**Computed effective hole mass, maximum zone-centre phonon frequency without LO shift, mean nearest-neighbour distance and formation energy for crystals that contain oxygen**

Below are the effective hole mass, maximum zone-centre phonon frequency without LO shift, mean nearest-neighbour distance and formation energy of 8 crystals that contain oxygen. All values come from calculations with PBEsol in the unnamed plane-wave code. Whether every one of these crystals can actually be made is not something these calculations can show. Some of them exist only on paper.

<table>
<tr><th>crystal</th><th>hole mass (mₑ)</th><th>max. phonon at Γ, no LO shift (cm⁻¹)</th><th>mean nearest-neighbour distance (Å)</th><th>formation energy (eV/atom)</th></tr>
<tr><td>HfTiPb2O6 (Amm2)</td><td>0.545</td><td>789.50</td><td>2.04</td><td>-2.4637</td></tr>
<tr><td>PbTiO3 (cubic perovskite)</td><td>0.414</td><td>484.60</td><td>2.12</td><td>-2.3666</td></tr>
<tr><td>NbGaPb2O6 (Amm2)</td><td>0.542</td><td>702.04</td><td>2.04</td><td>-1.9145</td></tr>
<tr><td>TiSnPb2O6 (R3m)</td><td>0.739</td><td>774.15</td><td>2.07</td><td>-1.9108</td></tr>
<tr><td>CaZn5O6 (P3m1)</td><td>0.776</td><td>602.17</td><td>1.98</td><td>-1.6553</td></tr>
<tr><td>KAuRe2O8 (I-4)</td><td>3.977</td><td>962.42</td><td>1.88</td><td>-1.4378</td></tr>
<tr><td>Li4SO (P-43m)</td><td>1.648</td><td>712.91</td><td>1.85</td><td>-1.3191</td></tr>
<tr><td>Au4SO (P-43m)</td><td>0.264</td><td>540.57</td><td>2.08</td><td>0.0270</td></tr>
</table>

At 3.977 mₑ, the effective hole mass of KAuRe2O8 is the largest in the set. That of Au4SO, 0.264 mₑ, is the smallest. Crystals with a larger mean nearest-neighbour distance mostly have a smaller effective hole mass. The tendency does not hold for TiSnPb2O6 and NbGaPb2O6. Of the two, TiSnPb2O6 has the larger mean nearest-neighbour distance (2.07 Å against 2.04 Å), while its effective hole mass is larger: 0.739 mₑ against 0.542 mₑ. Averaged over the 4 crystals that contain lead, the effective hole mass comes to 0.560 mₑ. For the others the mean is 1.666 mₑ.